## Calculated ionisation energy, electron affinity and minimum direct gap of films that contain silicon

For 12 films that contain silicon, we calculated the ionisation energy, electron affinity and minimum direct gap with PBE0@PBE, using GPAW 26.7.0, and the results are collected in the table below. All structures had previously been relaxed with PBE, a different method from the one used for the properties.

```
crystal        crystal structure              film  ionisation energy (eV)  electron affinity (eV)  minimum direct gap (eV)
SiGe(001)                   C2/m  10.2 Å, H-capped                   5.543                    3.04                      2.7
SiGe5(100)                 I-4m2   4.0 Å, H-capped                   5.718                    2.44                      3.3
SiSnC2(11-20)               P3m1             6.7 Å                   5.852                    3.72                      2.2
MgSiN2(11-20)               P3m1             4.7 Å                   6.417                    2.90                      3.5
ZnSiN2(11-20)               P3m1             7.7 Å                   6.605                    3.41                      3.2
SiSe2(110)                 I-42d            12.1 Å                   7.255                    3.55                      3.7
MgSiO3(10-11)                R-3             7.9 Å                   7.291                    1.73                      5.6
HfSiO4(110)                F-43m             8.7 Å                   7.537                    4.30                      3.3
SnSiO4(010)                 Cmmm            13.0 Å                   9.012                    5.21                      3.9
SiGeO4(001)                 P2_1            21.4 Å                   9.906                    4.67                      5.2
SiCO4(010)                    Cc            11.7 Å                  10.146                    4.12                      6.0
SiO2(0001)                P3_121            12.9 Å                  10.174                    3.83                      6.4
```

The largest electron affinity in the table belongs to SnSiO4(010) (5.21 eV), and the smallest belongs to MgSiO3(10-11) (1.73 eV). The electron affinity and the ionisation energy largely move together, so a larger electron affinity mostly comes with a higher ionisation energy. Compare SiSnC2(11-20) with MgSiO3(10-11). The electron affinity is larger for SiSnC2(11-20) (3.72 eV against 1.73 eV), but the ionisation energy of SiSnC2(11-20) is lower (5.852 eV against 7.291 eV).